Computed Debye temperature and Poisson's ratio of crystals that contain silicon

For 8 crystals that contain silicon, the Debye temperature and Poisson's ratio were computed at the SevenNet-0+D3(BJ) level with SevenNet. The values are given in the table.

| crystal | structure | elastic Debye temperature (K) | Poisson's ratio |
|---|---|---|---|
| Li8SiGeO8 | Amm2 | 650.18 | 0.271 |
| ScInSiGeO7 | P1 | 488.09 | 0.333 |
| SnSiO4 | R-3m | 369.96 | 0.385 |
| Sc2TiSiO7 | Cm | 572.67 | 0.320 |
| Ti5SiN8 | F-43m | 689.96 | 0.338 |
| HfTi2SiO8 | Immm | 634.14 | 0.303 |
| SiCO4 | F-43m | 784.33 | 0.349 |
| ScTaSi2O8 | I-4m2 | 645.56 | 0.308 |

Among these crystals, the Poisson's ratio was highest for SnSiO4, with 0.385, and lowest for Li8SiGeO8, with 0.271. Within this set of crystals, the Poisson's ratio showed no clear dependence on the Debye temperature.